Comparing crystals of space group Pmmm by shear modulus, formation energy, transverse speed of sound and bulk modulus

Each row of the table is one of 18 crystals of space group Pmmm, with its shear modulus, formation energy, transverse speed of sound and bulk modulus as obtained from PET-MAD-S 1.6 calculations in UPET.

| crystal | shear modulus (GPa) | formation energy (eV/atom) | transverse speed of sound (km/s) | bulk modulus (GPa) |
|---|---|---|---|---|
| CsSnI2Cl | 8 | -1.32 | 1.34 | 17.7 |
| CsGeI2Br | 10 | -1.11 | 1.45 | 18.6 |
| Cs2Pb2Br3Cl3 | 9 | -1.69 | 1.45 | 21.9 |
| Ca2Sn5Pb | 15 | -0.36 | 1.49 | 44.1 |
| Hg3SnTe2Se2 | 17 | -0.16 | 1.41 | 53.5 |
| Li2Al3Ag3 | 28 | -0.15 | 2.27 | 71.2 |
| Ag3Pt | 31 | 0.00 | 1.56 | 110.1 |
| Ti2AlCu | 58 | -0.25 | 3.34 | 115.8 |
| AlCuAgPt | 55 | -0.38 | 2.20 | 144.0 |
| TiMoSi2 | 54 | -0.31 | 3.03 | 150.7 |
| Ta2SiGe | 76 | -0.12 | 2.54 | 174.8 |
| ZrAlB4 | 106 | -0.49 | 4.80 | 179.5 |
| TiTaW2 | 57 | -0.07 | 1.94 | 185.9 |
| Sc3InN4 | 138 | -1.64 | 5.04 | 192.8 |
| ScInN2 | 123 | -1.07 | 4.34 | 199.2 |
| Sc3GaN4 | 145 | -1.69 | 5.40 | 207.3 |
| Sc3AlN4 | 170 | -1.96 | 6.31 | 208.9 |
| VWB4 | 175 | -0.45 | 4.33 | 252.4 |

As a general tendency, the shear modulus and the transverse speed of sound rise together: crystals whose shear modulus is higher usually have a higher transverse speed of sound. One exception is VWB4 compared with Sc3InN4: its shear modulus is higher, 175 GPa against 138 GPa, but its transverse speed of sound of 4.33 km/s is lower than the 5.04 km/s of Sc3InN4.